For 8 crystals of three elements, the table shows minimum direct gaps. These are results of RPBE calculations run in GPAW. Before these calculations, each structure was relaxed using PBEsol. Unlike the other columns, mean atomic mass follows from the formula alone.

\begin{tabular}{lrr}
\hline
crystal & mean atomic mass (u) & minimum direct gap (eV) \\
\hline
HfPbO3 (cubic perovskite) & 86.7 & 2.527 \\
SnPbO3 (P4mm) & 74.8 & 2.348 \\
ZrHfO4 (P2\_1) & 55.6 & 3.892 \\
HfMoO5 (I4mm) & 50.6 & 0.995 \\
ScInN2 (Cm) & 46.9 & 1.012 \\
ZrTiO4 (Pc) & 33.8 & 3.020 \\
Si3Ge3N8 (P-6) & 29.6 & 3.344 \\
Si3C3N8 (P-6) & 16.6 & 2.515 \\
\hline
\end{tabular}

In this set, the minimum direct gap does not follow the mean atomic mass in any clear way.